# Point defects in crystals that contain boron: distance to the site's neighbours, maximum atomic spin moment and substitution energy

We calculated the distance to the site's neighbours, maximum atomic spin moment and substitution energy of 9 point defects in crystals that contain boron with PBE, using VASP 6.6.1, and collect the values below.

| crystal | crystal structure | defect | mean distance to neighbours (Å) | max. spin moment of an atom (μB) | substitution energy (eV) |
|---|---|---|---|---|---|
| Ni23B6 | Fm-3m | Pd-doped, cell of 29 atoms | 2.480 | 0.5 | −0.183 |
| CeB6 | Pm-3m | Nd-doped, cell of 28 atoms | 3.024 | 3.1 | −0.003 |
| Fe3Ni20B6 | Fm-3m | Pt-doped, cell of 29 atoms | 2.183 | 3.1 | 0.064 |
| MnB2 | P6/mmm | Co-doped, cell of 24 atoms | 2.250 | 1.9 | 1.159 |
| GePbB2O6 | R-3 | In-doped, cell of 40 atoms | 2.526 | 0.4 | 1.247 |
| Na3BN2 | P2_1/c | Si-doped, cell of 24 atoms | 1.650 | 0.1 | 2.286 |
| BP | wurtzite | Fe-doped, cell of 36 atoms | 2.120 | 0.7 | 2.699 |
| ScBO3 | R-3c | Zn-doped, cell of 40 atoms | 1.834 | 0.1 | 5.774 |
| AlBN2 | P-4m2 | Pb-doped, cell of 32 atoms | 2.163 | 0.1 | 8.661 |

In most pairs of crystals, the one with the higher substitution energy has the smaller maximum atomic spin moment. An exception appears between Pt-doped Fe3Ni20B6 (substitution energy 0.064 eV, maximum atomic spin moment 3.1 μB) and Pd-doped Ni23B6 (substitution energy −0.183 eV, maximum atomic spin moment 0.5 μB). The substitution energy is higher for Pt-doped Fe3Ni20B6, but its maximum atomic spin moment is larger.

Defect energies are given for neutral defects, with atoms exchanged with the pure elements.